Calculated densities of states near the Fermi level for 8 crystals that contain arsenic follow. Method: LDA, program: GPAW. Structures were relaxed beforehand with r2SCAN. Mean atomic mass is not a calculated result. It follows from the formula.

```
crystal    structure  mean atomic mass (u)  DOS within 0.2 eV of the Fermi level (states/eV per atom)
As2SeO2       I4/mmm                    52                                                       0.06
Ga2AsN           R3m                    57                                                       0.12
AlBSbAs          R3m                    59                                                       0.18
SrAl2GaAs       P3m1                    57                                                       0.25
Zn6Bi3As        R-3m                   109                                                       0.32
SrCu2As2      I4/mmm                    73                                                       0.39
Al2SbAs       P4/mmm                    63                                                       0.53
BaRh2As2      I4/mmm                    99                                                       0.71
```

At the top of the density of states near the Fermi level range is BaRh2As2 with 0.71 states/eV per atom. At the bottom is As2SeO2 with 0.06 states/eV per atom. In most pairs of crystals, the one with the higher mean atomic mass also has the higher density of states near the Fermi level. The tendency does not hold for Zn6Bi3As and Al2SbAs. Despite a higher mean atomic mass (109 u against 63 u), Zn6Bi3As has a lower density of states near the Fermi level, 0.32 states/eV per atom against 0.53 states/eV per atom.